Calculated formation energy and volume per atom of crystals of space group Pm that contain sulfur

The following table summarizes the formation energy and volume per atom of 16 crystals of space group Pm that contain sulfur, as calculated with MACE at the MACE-MPA-0+D3(BJ) level.

<table>
<tr><th>crystal</th><th>formation energy (eV/atom)</th><th>volume per atom (Å³)</th></tr>
<tr><td>In4Se3S</td><td>−0.524</td><td>29.422</td></tr>
<tr><td>HfPtSe3S</td><td>−0.835</td><td>21.702</td></tr>
<tr><td>Al3GaIn4Se4S4</td><td>−0.629</td><td>25.718</td></tr>
<tr><td>W4Se3S5</td><td>−0.804</td><td>18.857</td></tr>
<tr><td>Zn2CdHgSeS3</td><td>−0.577</td><td>23.205</td></tr>
<tr><td>GaInSeS</td><td>−0.591</td><td>25.975</td></tr>
<tr><td>W3MoSe4S4</td><td>−0.780</td><td>19.146</td></tr>
<tr><td>AlInSeS</td><td>−0.637</td><td>25.670</td></tr>
<tr><td>Sb4Te2SeS3</td><td>−0.246</td><td>27.839</td></tr>
<tr><td>PtSnSe2S2</td><td>−0.439</td><td>21.800</td></tr>
<tr><td>Cd2Hg6Te6SeS</td><td>−0.188</td><td>33.169</td></tr>
<tr><td>Cd5HgS6</td><td>−0.601</td><td>25.453</td></tr>
<tr><td>Sn2Se3S</td><td>−0.444</td><td>24.803</td></tr>
<tr><td>Sb8SeS11</td><td>−0.379</td><td>24.302</td></tr>
<tr><td>MgZn2CdS4</td><td>−0.968</td><td>21.516</td></tr>
<tr><td>Na2C2SN2O</td><td>−0.721</td><td>17.759</td></tr>
</table>

In most cases, the formation energy is higher where the volume per atom is larger. This tendency does not hold for Al3GaIn4Se4S4 and PtSnSe2S2. Although Al3GaIn4Se4S4 has the larger volume per atom of the two (25.718 Å³ against 21.800 Å³), its formation energy, −0.629 eV/atom, is lower than that of PtSnSe2S2, −0.439 eV/atom.